**Calculated maximum atomic spin moment, substitution energy and gap between filled and empty levels for point defects in crystals that contain silicon**

In this experiment 6 point defects in crystals that contain silicon were calculated with r2SCAN+rVV10 in the unnamed code, and their maximum atomic spin moment, substitution energy and gap between filled and empty levels are set out below.

| crystal | crystal structure | defect | max. spin moment of an atom (μB) | substitution energy (eV) | gap between filled and empty levels (eV) |
|---|---|---|---|---|---|
| Mg2SiO4 | P-3m1 | In-doped, cell of 42 atoms | 0.22 | 7.74 | 0.000 |
| ZrSiO4 | I4_1/amd | Ga-doped, cell of 36 atoms | 0.09 | 6.37 | 0.000 |
| Cd2Si2As3P | C2 | Ge-doped, cell of 32 atoms | 0.20 | 1.52 | 0.122 |
| ZnSiN2 | Pna2_1 | In-doped, cell of 32 atoms | 0.15 | 6.02 | 0.000 |
| In2Si2O7 | C2/m | Mn-doped, cell of 33 atoms | 3.50 | 0.07 | 1.234 |
| SiC | P3m1 | Cu-doped, cell of 70 atoms | 0.59 | 5.30 | 0.466 |

The gap between filled and empty levels and the substitution energy broadly run against each other: crystals whose gap between filled and empty levels is larger mostly have a lower substitution energy. An exception is Cu-doped SiC: its gap between filled and empty levels is larger than that of Ge-doped Cd2Si2As3P (0.466 eV against 0.122 eV), yet its substitution energy is higher (5.30 eV against 1.52 eV).

Defect energies are for neutral defects, with atoms exchanged with the pure elements.